Calculations with PET-OMat-S in UPET have given us the mean nearest-neighbour distance, transverse speed of sound, density and elastic constant C44 of 8 crystals that contain rubidium, which are set out in the table below.

\begin{tabular}{lrrrr}
\hline
crystal & mean nearest-neighbour distance (Å) & transverse speed of sound (km/s) & density (g/cm³) & C44 (GPa) \\
\hline
RbGa6Au4 (P-6m2) & 2.783 & 1.53 & 9.553 & 27.23 \\
RbRe2O6 (Fd-3m) & 2.079 & 3.37 & 6.681 & 89.06 \\
RbHgBr3 (cubic perovskite) & 3.058 & 1.26 & 4.846 & 6.10 \\
Rb2WI6 (Fm-3m) & 3.070 & 1.00 & 4.708 & 7.02 \\
RbGeBr3 (cubic perovskite) & 3.021 & 1.69 & 3.804 & 7.26 \\
RbSnBr3 (cubic perovskite) & 3.182 & 1.50 & 3.632 & 4.33 \\
Rb2TaCl6 (Fm-3m) & 2.695 & 1.27 & 3.422 & 7.51 \\
Rb4MoS4 (P-43m) & 2.787 & 1.55 & 3.033 & 6.53 \\
\hline
\end{tabular}

The elastic constant C44 ranges from 4.33 GPa for RbSnBr3 up to 89.06 GPa for RbRe2O6. On the whole, crystals with a larger mean nearest-neighbour distance tend to have a lower elastic constant C44, although the trend is not without exceptions. This tendency does not hold everywhere. RbGa6Au4 has a larger mean nearest-neighbour distance than Rb2TaCl6 (2.783 Å against 2.695 Å), yet its elastic constant C44 of 27.23 GPa is higher than the 7.51 GPa of Rb2TaCl6.